Films with (110) faces, calculated band gap and ionisation energy

The table lists the band gap and ionisation energy of 7 films with (110) faces, as calculated with rev-vdW-DF2 in CP2K. The crystal structures had been relaxed with r2SCAN before these calculations.

| crystal | crystal structure | film | band gap (eV) | ionisation energy (eV) |
|---|---|---|---|---|
| SiO2(110) | C222_1 | 4.3 Å | 5.466 | 8.5 |
| Cs2YAgF6(110) | Fm-3m | 13.3 Å | 2.415 | 5.9 |
| CsYHgSe3(110) | Cmcm | 12.2 Å | 1.918 | 5.2 |
| Si2GeC(110) | I-42d | 3.5 Å | 0.731 | 5.1 |
| ZnSnSb2(110) | I-42d | 4.5 Å | 0.561 | 4.9 |
| TaC(110) | zinc blende | 6.8 Å | 0.196 | 4.5 |
| SrSe(110) | rock salt | 13.2 Å | 1.685 | 4.3 |

- The largest band gap in the table is found for SiO2(110) (5.466 eV), the smallest for TaC(110) (0.196 eV).
- When the crystals are compared by band gap, those with the larger values are mostly found to have a higher ionisation energy too.
- SrSe(110) and ZnSnSb2(110) go against this. Although the band gap of SrSe(110) (1.685 eV) is larger than that of ZnSnSb2(110) (0.561 eV), a lower ionisation energy is obtained for SrSe(110): 4.3 eV against 4.9 eV.